### Results for crystals that contain indium: transverse speed of sound, Young's modulus, effective hole mass and refractive index

Entries: 13 crystals that contain indium. Columns: transverse speed of sound, Young's modulus, effective hole mass and refractive index, as calculated with PBEsol in VASP 6.6.1.

```json
[
  {"crystal": "GaIn3S4", "structure": "Pm", "transverse speed of sound (km/s)": 2.1, "Young's modulus (GPa)": 54.59, "hole mass (mₑ)": 0.4, "long-wavelength refractive index": 3.19},
  {"crystal": "ScAlIn2N4", "structure": "Cm", "transverse speed of sound (km/s)": 4.2, "Young's modulus (GPa)": 291.66, "hole mass (mₑ)": 0.7, "long-wavelength refractive index": 2.92},
  {"crystal": "YScAlInN4", "structure": "P2/m", "transverse speed of sound (km/s)": 4.3, "Young's modulus (GPa)": 281.70, "hole mass (mₑ)": 0.8, "long-wavelength refractive index": 2.92},
  {"crystal": "LiInO2", "structure": "P4_12_12", "transverse speed of sound (km/s)": 2.1, "Young's modulus (GPa)": 59.21, "hole mass (mₑ)": 1.2, "long-wavelength refractive index": 1.98},
  {"crystal": "ScAlIn2N4", "structure": "P2/m", "transverse speed of sound (km/s)": 4.2, "Young's modulus (GPa)": 295.89, "hole mass (mₑ)": 0.4, "long-wavelength refractive index": 2.94},
  {"crystal": "Sc2Ga3InN6", "structure": "P-3m1", "transverse speed of sound (km/s)": 4.0, "Young's modulus (GPa)": 270.82, "hole mass (mₑ)": 0.7, "long-wavelength refractive index": 3.03},
  {"crystal": "YGa2InO6", "structure": "R3", "transverse speed of sound (km/s)": 3.3, "Young's modulus (GPa)": 178.25, "hole mass (mₑ)": 1.8, "long-wavelength refractive index": 2.14},
  {"crystal": "GaInB2N4", "structure": "P2/m", "transverse speed of sound (km/s)": 3.0, "Young's modulus (GPa)": 116.72, "hole mass (mₑ)": 0.7, "long-wavelength refractive index": 2.33},
  {"crystal": "AlGaIn2O6", "structure": "Cm", "transverse speed of sound (km/s)": 3.1, "Young's modulus (GPa)": 150.15, "hole mass (mₑ)": 2.6, "long-wavelength refractive index": 2.10},
  {"crystal": "ZnAlInSe4", "structure": "I-4", "transverse speed of sound (km/s)": 2.1, "Young's modulus (GPa)": 54.37, "hole mass (mₑ)": 0.3, "long-wavelength refractive index": 2.74},
  {"crystal": "Sc2AlInN4", "structure": "P2/m", "transverse speed of sound (km/s)": 4.9, "Young's modulus (GPa)": 323.16, "hole mass (mₑ)": 0.4, "long-wavelength refractive index": 2.92},
  {"crystal": "In2SiF6", "structure": "Fm-3m", "transverse speed of sound (km/s)": 1.0, "Young's modulus (GPa)": 11.56, "hole mass (mₑ)": 1.8, "long-wavelength refractive index": 1.74},
  {"crystal": "Na3Y2InS6", "structure": "C2/m", "transverse speed of sound (km/s)": 2.9, "Young's modulus (GPa)": 74.83, "hole mass (mₑ)": 0.5, "long-wavelength refractive index": 2.40}
]
```

Where the refractive index is higher, the effective hole mass is smaller in most cases. Sc2Ga3InN6 and ZnAlInSe4 run against this: Sc2Ga3InN6 has the higher refractive index (3.03 against 2.74), yet its effective hole mass is larger, 0.7 mₑ against 0.3 mₑ.

Likewise, YScAlInN4 has a higher refractive index than Na3Y2InS6 (2.92 against 2.40) while its effective hole mass (0.8 mₑ) is larger than that of Na3Y2InS6 (0.5 mₑ). Mean refractive index: 2.07 for the 3 crystals that contain oxygen, 2.71 for the rest.